Calculated minimum direct gap and ionisation energy of single layers

For 10 single layers, the table gives the minimum direct gap and ionisation energy. These are calculated values, obtained with LDA in CP2K. The crystal structures used here had been relaxed beforehand with PBE+D3(BJ).

| crystal | minimum direct gap (eV) | ionisation energy (eV) |
|---|---|---|
| As2S3 | 2.1 | 5.506 |
| YCl3 | 4.8 | 8.587 |
| SiSn3S8 | 1.1 | 6.764 |
| MoS2 | 1.8 | 6.029 |
| AgSO3F | 2.1 | 7.060 |
| GaS | 2.3 | 6.317 |
| Sc4Te3Se3 | 0.5 | 5.649 |
| Sb4Te3S3 | 0.8 | 5.277 |
| V2O5 | 2.3 | 9.052 |
| In3TeSeS | 1.4 | 5.951 |

The ionisation energy ranges from 5.277 eV for Sb4Te3S3 up to 9.052 eV for V2O5. If we compare two crystals, the one with the larger minimum direct gap will in most cases also have the higher ionisation energy. As2S3 and SiSn3S8 go against the tendency. Although the minimum direct gap of As2S3 is larger (2.1 eV versus 1.1 eV), its ionisation energy is lower than that of SiSn3S8 (5.506 eV versus 6.764 eV). Splitting the table in two, we find a mean ionisation energy of 6.129 eV for the 7 crystals that contain sulfur and of 7.763 eV for the rest.